## Point defects in crystals that contain germanium and their calculated defect formation energy and maximum gap near the Fermi level

Listed below are the defect formation energy and maximum gap near the Fermi level of 7 point defects in crystals that contain germanium, as calculated using PBEsol and the Quantum ESPRESSO code.

```
crystal    crystal structure                                                                        defect  defect formation energy (eV)  max. gap near the Fermi level (eV)
Si9Ge3N16                 P1                             Ge-on-Si antisite (site 4 of 9), cell of 28 atoms                          2.53                                 3.8
TiGeO4                 F-43m                                                  Ti vacancy, cell of 23 atoms                         16.91                                 3.5
SiGeO4                  Cmmm  Ge-on-Si antisite, −1.5% biaxial strain in the (001) plane, cell of 24 atoms                          3.27                                 3.1
Si13Ge                    Cm                            Ge-on-Si antisite (site 3 of 13), cell of 42 atoms                          0.00                                 0.5
Ge2Sb2Se5                  –                                    Sb-on-Ge antisite, sheet, cell of 36 atoms                          0.53                                 0.5
GeSn5N8                F-43m                             Ge-on-Sn antisite (4-fold site), cell of 28 atoms                         -0.08                                 0.3
SiGe                    P3m1                             Ge-on-Si antisite (site 1 of 4), cell of 32 atoms                          0.06                                 0.3
```

In general, a higher defect formation energy is accompanied by a larger maximum gap near the Fermi level. An exception is the Ti vacancy in TiGeO4: its defect formation energy (16.91 eV) is higher than that of the Ge-on-Si antisite in Si9Ge3N16 (2.53 eV), yet its maximum gap near the Fermi level (3.5 eV) is smaller than that of the Ge-on-Si antisite in Si9Ge3N16 (3.8 eV). The defect formation energy ranges from -0.08 eV for the Ge-on-Sn antisite in GeSn5N8 to 16.91 eV for the Ti vacancy in TiGeO4.

Only neutral defects are treated, and their energies are referenced to the pure elements, with which atoms are exchanged.